## Density of states near the Fermi level and substitution energy of niobium-doped crystals that contain nitrogen, calculated values

The following table gives the density of states near the Fermi level and substitution energy for 11 niobium-doped crystals that contain nitrogen. These values come from r2SCAN calculations carried out in VASP 6.6.1.

| crystal | crystal structure | defect | DOS within 0.4 eV of the Fermi level (states/eV per atom) | substitution energy (eV) |
|---|---|---|---|---|
| TiMoN2 | P6_3/mmc | Nb-doped, cell of 32 atoms | 0.424 | -1.7 |
| ZrHf3Mo2N6 | R3 | Nb-doped, cell of 48 atoms | 0.392 | 0.3 |
| VWN2 | Imm2 | Nb-doped, cell of 32 atoms | 0.485 | 0.5 |
| HfTi3C2N2 | Pm | Nb-doped, cell of 32 atoms | 0.307 | 1.0 |
| HfTi2CN2 | P3m1 | Nb-doped, cell of 24 atoms | 0.364 | 1.2 |
| Zr2CN | R-3m | Nb-doped, cell of 28 atoms | 0.249 | 1.2 |
| Hf2TiCN2 | P-3m1 | Nb-doped, cell of 24 atoms | 0.338 | 1.3 |
| Zr5C3N2 | R-3m | Nb-doped, cell of 30 atoms | 0.242 | 1.3 |
| Zr7HfN8 | C2/m | Nb-doped, cell of 32 atoms | 0.325 | 1.5 |
| Zr3HfN4 | Cmmm | Nb-doped, cell of 32 atoms | 0.317 | 1.6 |
| YZrN2 | R-3m | Nb-doped, cell of 28 atoms | 0.229 | 1.7 |

Of the crystals in the table, Nb-doped YZrN2 has the highest substitution energy (1.7 eV) and Nb-doped TiMoN2 the lowest substitution energy (-1.7 eV). The density of states near the Fermi level mostly decreases as the substitution energy increases. The trend does not hold for Nb-doped Hf2TiCN2 and Nb-doped HfTi3C2N2. Although the substitution energy of Nb-doped Hf2TiCN2 is higher (1.3 eV compared with 1.0 eV), its density of states near the Fermi level is higher, at 0.338 states/eV per atom against 0.307 states/eV per atom. All defects are treated as neutral, with energies given for atoms exchanged with the pure elements.